# Table of defect formation energy and maximum gap near the Fermi level for point defects in crystals that contain scandium

Below are PBE values of defect formation energy and maximum gap near the Fermi level for 8 point defects in crystals that contain scandium, all calculated with VASP 6.6.1.

```
crystal     crystal structure                                      defect  defect formation energy (eV)  max. gap near the Fermi level (eV)
YSc3O6                     R3  Sc vacancy (site 1 of 3), cell of 39 atoms                         13.01                                3.91
YSc3AlN5                  R3m  Sc vacancy (site 2 of 3), cell of 29 atoms                          8.95                                0.57
Sc2GaN3                  P3m1  Ga vacancy (site 1 of 2), cell of 35 atoms                          6.23                                1.06
ScIn2N3                Cmc2_1   N vacancy (site 1 of 3), cell of 23 atoms                          2.22                                1.11
ScAl2InO6                  R3         Al-on-Sc antisite, cell of 40 atoms                          1.64                                3.29
ScGaN2                  P-4m2            H interstitial, cell of 33 atoms                          1.38                                1.82
LaSc2GaO6                  R3            O interstitial, cell of 41 atoms                          1.14                                4.02
Sc3Al2InN6               P4mm         Al-on-In antisite, cell of 48 atoms                         -3.18                                0.32
```

The Sc vacancy in YSc3O6 has the highest defect formation energy (13.01 eV) and the Al-on-In antisite in Sc3Al2InN6 the lowest defect formation energy (-3.18 eV). Knowing the defect formation energy of a crystal here says little about its maximum gap near the Fermi level. For the 3 crystals that contain indium, the mean defect formation energy comes to 0.23 eV. The other crystals average 6.14 eV. Defect energies are for neutral defects, with atoms exchanged with the pure elements.